## Computed elastic constant C13, volume per atom and elastic constant C11 of selected crystals of space group P-6m2

Listed here are 15 crystals of space group P-6m2 together with their elastic constant C13, volume per atom and elastic constant C11, each obtained from a MACE-MPA-0 calculation in MACE.

```
crystal     C13 (GPa)  volume per atom (Å³)  C11 (GPa)
W2MoN3          252.6                   9.9        734
TiNb4C2N3       207.2                  11.1        546
TiTa8AlC6       171.7                  12.9        465
Ta6AlSiC4       192.8                  12.9        448
ScHf4AlN2        72.7                  16.5        251
AlCo2Ag          78.4                  13.4        226
Mn6CoMo          71.4                  11.5        219
GaInNi2Cu2       56.5                  13.7        214
Ni3SnBi          54.1                  16.8        168
InNi4Ag          52.2                  13.8        133
CuAgBi2O4        68.3                  18.2        105
KCa4AsO3         15.3                  24.2         89
LiZn7            48.4                  14.7         76
Mg14InSb         28.1                  22.9         60
AlSb2P3          32.1                  25.6         44
```

In general, the elastic constant C11 tends to be lower where the volume per atom is larger, though not in every case. ScHf4AlN2 goes against this trend. Its volume per atom is larger than that of GaInNi2Cu2, 16.5 Å³ against 13.7 Å³. Yet its elastic constant C11 is higher, 251 GPa against 214 GPa. Among the 3 crystals that contain carbon, the volume per atom averages 12.3 Å³, while the others average 16.8 Å³. At 25.6 Å³, the volume per atom of AlSb2P3 is the largest listed here. The smallest value, 9.9 Å³, is that of W2MoN3.